### Worked example on scandium vacancies in crystals that contain nitrogen: outward shift of the neighbours, maximum shift of a host atom and maximum atomic spin moment

We calculated the outward shift of the neighbours, maximum shift of a host atom and maximum atomic spin moment for 9 scandium vacancies in crystals that contain nitrogen with r2SCAN in the unnamed code. The results are given in the table.

```
crystal     crystal structure                                      defect  mean outward shift of neighbours (Å)  max. shift of a host atom (Å)  max. spin moment of an atom (μB)
Sc3Ga2InN6                 Cm  Sc vacancy (site 2 of 3), cell of 23 atoms                                   0.1                          0.212                             0.529
ScAlN2                     Cm  Sc vacancy (site 2 of 3), cell of 35 atoms                                   0.1                          0.193                             0.462
Sc3AlIn2N6               P31m                Sc vacancy, cell of 35 atoms                                   0.2                          0.221                             0.573
Sc3AlGa2N6                 Cm  Sc vacancy (site 1 of 3), cell of 35 atoms                                   0.2                          0.250                             0.633
ScAlInN3                P-3m1                Sc vacancy, cell of 47 atoms                                   0.1                          0.123                             0.445
Sc3Al2GaN6                 R3                Sc vacancy, cell of 23 atoms                                   0.0                          0.161                             0.601
Sc2GaInN4                P3m1  Sc vacancy (site 2 of 2), cell of 31 atoms                                   0.2                          0.368                             0.648
ScInN2                 Pmn2_1                Sc vacancy, cell of 31 atoms                                   0.3                          0.327                             0.689
YSc4N5                   C2/m  Sc vacancy (site 2 of 2), cell of 49 atoms                                   0.2                          0.220                             0.421
```

At one end of the range stood the Sc vacancy in ScInN2, with a maximum atomic spin moment of 0.689 μB, the largest maximum atomic spin moment in the table. At the other end stood the Sc vacancy in YSc4N5, with 0.421 μB. Crystals with a larger maximum shift of a host atom mostly had a larger maximum atomic spin moment as well, though the tendency was not strict. For the Sc vacancy in YSc4N5 compared with the Sc vacancy in Sc3Al2GaN6, the tendency was reversed. The maximum shift of a host atom was 0.220 Å against 0.161 Å, while the maximum atomic spin moment was 0.421 μB against 0.601 μB, so the Sc vacancy in YSc4N5 had the larger maximum shift of a host atom and still the smaller maximum atomic spin moment. The 4 crystals that contain gallium had a mean maximum atomic spin moment of 0.603 μB, against 0.518 μB for the rest.